### Table of effective hole mass, band gap and effective electron mass for crystals that contain hafnium

Below are the effective hole mass, band gap and effective electron mass of 9 crystals that contain hafnium. They were calculated, not measured. The method was r2SCAN+rVV10, and the program was the unnamed code.

\begin{tabular}{lrrr}
\hline
crystal & hole mass (mₑ) & band gap (eV) & electron mass (mₑ) \\
\hline
Hf2SeS3 (P3m1) & 0.324 & 0.94 & 0.60 \\
Hf3SnPb2O9 (P-3m1) & 0.500 & 2.54 & 0.28 \\
Zr3HfSe12 (Cm) & 0.554 & 0.59 & 0.42 \\
HfCdN2 (I4\_1/amd) & 0.582 & 1.02 & 0.23 \\
ZrHf3S8 (P-3m1) & 0.767 & 1.20 & 0.71 \\
CaHfAl2O6 (P4/mmm) & 0.821 & 2.64 & 0.59 \\
Sr2HfSnO6 (Fm-3m) & 1.202 & 4.91 & 0.36 \\
SrSc2HfO6 (Imm2) & 1.225 & 4.41 & 1.39 \\
Sr2ZrHfO6 (Fm-3m) & 1.284 & 4.11 & 0.50 \\
\hline
\end{tabular}

The table shows a tendency. A larger band gap usually comes with a larger effective hole mass. Hf3SnPb2O9 does not fit this pattern when set beside HfCdN2. Its band gap is larger, 2.54 eV against 1.02 eV. Its effective hole mass is smaller, 0.500 mₑ against 0.582 mₑ. The mean band gap is 4.48 eV for the 3 crystals that contain strontium. For the rest it is 1.49 eV. Sr2HfSnO6 has the largest band gap of the table, 4.91 eV. Zr3HfSe12 has the smallest, 0.59 eV.